The minimum direct gaps of crystals with the zinc-blende structure from calculation

The following table gives 13 crystals with the zinc-blende structure together with their minimum direct gaps, as obtained from LAK calculations run in VASP. The structures themselves come from an earlier relaxation with PBEsol, not from the method used for the properties. The mean atomic mass was not obtained from the calculations but simply worked out from each formula.

| crystal | mean atomic mass (u) | minimum direct gap (eV) |
|---|---|---|
| GeC | 42.32 | 4.31 |
| TiC | 29.94 | 0.86 |
| SiC | 20.05 | 5.53 |
| AlSb | 74.37 | 2.32 |
| ZnS | 48.72 | 3.33 |
| BAs | 42.87 | 3.64 |
| BeTe | 68.31 | 4.01 |
| GaSb | 95.74 | 0.73 |
| BN | 12.41 | 9.79 |
| SiGe | 50.36 | 2.62 |
| InAs | 94.87 | 0.60 |
| SiSn | 73.40 | 1.60 |
| BP | 20.89 | 3.79 |

At one end of the range is BN, whose minimum direct gap is largest in the table at 9.79 eV, and at the other end is InAs, whose minimum direct gap is smallest, at 0.60 eV. A larger minimum direct gap and a lower mean atomic mass tend to go together in these crystals, even if not every crystal fits the pattern. Not every pair follows this pattern. Compare BeTe and TiC: BeTe has the larger minimum direct gap, 4.01 eV to 0.86 eV, and still its mean atomic mass, 68.31 u, is higher than the 29.94 u of TiC. For BN 9.79 eV, BP 3.79 eV, BAs 3.64 eV, where one element is replaced by the next one down the same group, the minimum direct gap goes down at each step. Taking the mean minimum direct gap of the 3 crystals that contain boron gives 5.74 eV, and the same mean for all the others gives 2.59 eV.